## Distance to the site's neighbours and change in volume per atom for a set of point defects in crystals that contain sulfur

In the table below, 14 point defects in crystals that contain sulfur are listed together with their distance to the site's neighbours and change in volume per atom, which were calculated with r2SCAN using the unnamed code.

| crystal | crystal structure | defect | mean distance to neighbours (Å) | change in volume (%) |
|---|---|---|---|---|
| Cu2ZnSnS4 | I-4 | Mo-doped, cell of 32 atoms | 2.307 | 0.696 |
| ZnS | P6_3mc | 4.17% Pt | 2.372 | 0.186 |
| Ga3InS6 | R3 | Ge-doped, cell of 40 atoms | 2.535 | −0.504 |
| CuAsS | Pnma | Cl-doped, cell of 24 atoms | 2.545 | 1.798 |
| CdHg2Se2S | Cmc2_1 | As-doped, cell of 36 atoms | 2.569 | 0.434 |
| NbS | WC type | 3.7% Se | 2.595 | 0.515 |
| Ag2GeTeS2 | Imm2 | 10% Cd | 2.637 | 1.110 |
| Zn2SeS | Pmn2_1 | Br-doped, cell of 32 atoms | 2.686 | 3.494 |
| PbS | rock salt | C-doped, cell of 32 atoms | 2.700 | −2.877 |
| InS | Pnnm | Al-doped, cell of 32 atoms | 2.709 | −8.581 |
| Cd5Se2S3 | R3m | 25% Sb | 2.826 | 1.582 |
| InAg2BiS4 | Pmn2_1 | 6.25% Cl | 2.862 | 0.060 |
| NaBiS2 | R-3m | Se-doped, cell of 28 atoms | 2.946 | 0.883 |
| ThS2 | Pnma | As-doped, cell of 24 atoms | 3.226 | 0.848 |

The distance to the site's neighbours ranges from 2.307 Å for Mo-doped Cu2ZnSnS4 to 3.226 Å for As-doped ThS2. No clear relation between the distance to the site's neighbours and the change in volume per atom is seen in this table. For the 3 crystals that contain zinc, the mean distance to the site's neighbours is 2.455 Å. For the remaining crystals it is 2.741 Å.